A table of ionisation energy, minimum direct gap and electron affinity for films with (010) faces

Here we have 6 films with (010) faces, and for each one the ionisation energy, minimum direct gap and electron affinity were calculated with RPBE, using Quantum ESPRESSO. The geometries used here come from an earlier relaxation with PBE.

| crystal | crystal structure | film | ionisation energy (eV) | minimum direct gap (eV) | electron affinity (eV) |
|---|---|---|---|---|---|
| YScInN3(010) | – | 7 Å, Y at the surface | 3.733 | 1.4 | 2.5 |
| Lu2YSc3In3N9(010) | – | 7 Å, Lu at the surface | 3.888 | 1.4 | 2.6 |
| CsRbAu2Se2(010) | – | 11 Å, Rb at the surface | 3.911 | 1.6 | 2.3 |
| Cs3RbAg2Au6Se6(010) | – | 11 Å, Ag at the surface | 4.456 | 1.1 | 3.4 |
| TaNbSe3(010) | P2_1/m | 5.2 Å | 4.573 | 0.4 | 4.2 |
| LiBC5(010) | Amm2 | 11.5 Å | 5.163 | 1.1 | 4.8 |

CsRbAu2Se2(010) comes out with the largest minimum direct gap in the table, 1.6 eV, while TaNbSe3(010) has the smallest, 0.4 eV. If you sort by electron affinity, the minimum direct gaps tend to drop as you go, so a larger electron affinity mostly goes with a smaller minimum direct gap. An exception is LiBC5(010): its electron affinity is larger than that of TaNbSe3(010) (4.8 eV against 4.2 eV), yet its minimum direct gap is larger (1.1 eV against 0.4 eV).